**Volume per atom and density for crystals of space group P-3m1**

Listed here are 11 crystals of space group P-3m1 with their volume per atom and density. All values were calculated with PBEsol in VASP 6.6.1.

```
crystal      volume per atom (Å³)  density (g/cm³)
ZrW2N3                       10.5           13.144
Ni2HgSn                      16.8           10.782
Ti3Al2W3C4                   12.1            9.116
Mn3Ga2Co6Si                  11.0            8.618
Al2Mo4CO                     12.8            7.546
Ce2ZrO6                      12.3            6.988
YScInN3                      12.7            6.353
WMo2O9                       13.7            5.259
Ca2TiNbSe6                   23.4            4.932
Sc9InSn2B3                   19.6            4.449
NaLi5                        22.8            0.702
```

Of all entries, ZrW2N3 has the highest density (13.144 g/cm³) and NaLi5 the lowest (0.702 g/cm³). There is a tendency for the density to be lower where the volume per atom is larger. Compared with Ce2ZrO6, Ni2HgSn has the larger volume per atom (16.8 Å³ against 12.3 Å³), but its density, 10.782 g/cm³, is higher than the 6.988 g/cm³ of Ce2ZrO6. The higher density of Ni2HgSn comes from the mean atomic mass, 109.2 u compared with 51.9 u for Ce2ZrO6. This outweighs its larger volume per atom.